Calculated density, mean nearest-neighbour distance and band gap of crystals of space group Pmm2

Listed are 13 crystals of space group Pmm2 with their density, mean nearest-neighbour distance and band gap, as calculated with PBE+D3(BJ) in SIESTA. The mean atomic mass is not a calculated result but follows from the chemical formula.

```
crystal,density (g/cm³),mean atomic mass (u),mean nearest-neighbour distance (Å),band gap (eV)
CdHgTeSe,6.71,130,2.72,0.0
ZnHgTeSe,6.73,118,2.60,0.0
MgZn3Te4,5.00,91,2.69,1.5
MgZn3Se4,4.61,67,2.49,1.7
AlGaIn2Sb2As2,5.13,90,2.60,0.0
MgHgTeSe,5.79,108,2.67,0.7
GaIn3Sb2As2,5.46,101,2.65,0.0
MgCdI2Br2,4.27,92,2.67,2.3
Al3GaSb2As2,4.31,68,2.54,0.6
MgZn2HgSe4,5.59,84,2.50,1.0
BaSn2PbO6,7.76,68,2.20,0.4
Zn2Cd2GeSnO8,6.30,48,2.01,0.4
GaInAsP,4.92,73,2.47,0.3
```

In most cases the mean nearest-neighbour distance is larger where the mean atomic mass is higher. ZnHgTeSe departs from this: its mean atomic mass is higher than that of MgZn3Te4 (118 u against 91 u), yet its mean nearest-neighbour distance is smaller (2.60 Å against 2.69 Å). Zn2Cd2GeSnO8 has the smallest mean nearest-neighbour distance (2.01 Å), and CdHgTeSe the largest (2.72 Å).